For 7 crystals that contain silver we compute the density, minimum optical phonon frequency and maximum zone-centre phonon frequency without LO shift with r2SCAN, using VASP, and collect the results in the table below.

```
crystal      structure  density (g/cm³)  min. optical phonon at Γ (cm⁻¹)  max. phonon at Γ, no LO shift (cm⁻¹)
AgW               Cmmm             14.6                              −56                                   171
Ag3Pt       Cu3Au type             12.9                              111                                   177
Hf2Ag           I4/mmm             12.6                              107                                   162
CrAgO2            R-3m              6.6                               91                                   638
Ca3Ag3BiP2         P-6              6.0                               57                                   234
Ag2S             Pn-3m              5.3                               11                                   367
AgNO2             Imm2              4.8                               37                                  1321
```

The density and the maximum zone-centre phonon frequency without LO shift largely run against each other: where the density is higher, the maximum zone-centre phonon frequency without LO shift is usually lower. Compare AgW with Hf2Ag. The density of AgW is higher (14.6 g/cm³ against 12.6 g/cm³), while its maximum zone-centre phonon frequency without LO shift is higher (171 cm⁻¹ against 162 cm⁻¹). AgW shows the highest density in the table (14.6 g/cm³), while AgNO2 shows the lowest (4.8 g/cm³). In the table, a negative frequency denotes an imaginary one, and an imaginary frequency indicates that the structure is not stable in this form.